# Table of volumes per atom for crystals that contain aluminium

The values of volumes per atom in this table are calculated, not measured. They come from PBEsol runs in Quantum ESPRESSO for 17 crystals that contain aluminium. The mean atomic mass needs no calculation. The formula fixes it.

| crystal | structure | mean atomic mass (u) | volume per atom (Å³) |
|---|---|---|---|
| ZrHfAlN3 | P3m1 | 56 | 10.636 |
| Al2GaBN4 | Pmm2 | 24 | 9.437 |
| Al3InN4 | I4/mmm | 31 | 9.521 |
| LaSc2AlO6 | P-3m1 | 35 | 12.944 |
| YAlO3 | R32 | 33 | 11.323 |
| AlInS3 | P6_3/mmc | 48 | 20.426 |
| AlGa3Sb4 | P3m1 | 90 | 28.591 |
| Al3InP4 | P-4m2 | 40 | 21.548 |
| Sc2AlN3 | C2/m | 26 | 10.247 |
| Al2CdHg3Pd2 | Pm | 123 | 18.689 |
| AlNiCuRh | Pmm2 | 63 | 12.223 |
| HfNbAlC | P6_3mc | 78 | 15.171 |
| AlGa4N5 | I-4 | 38 | 11.196 |
| KAlTe2 | I4/mcm | 80 | 30.939 |
| Sc3Al2N5 | I4/mmm | 26 | 10.177 |
| AlAg | WC type | 67 | 16.206 |
| Al7GaN8 | P3m1 | 23 | 10.591 |

A larger volume per atom usually goes with a higher mean atomic mass here. This is a tendency, not a strict rule. LaSc2AlO6 has a larger volume per atom than ZrHfAlN3, at 12.944 Å³ against 10.636 Å³. Yet its mean atomic mass is lower, at 35 u against 56 u. The calculations say nothing about whether these crystals can be made. Some have only been computed.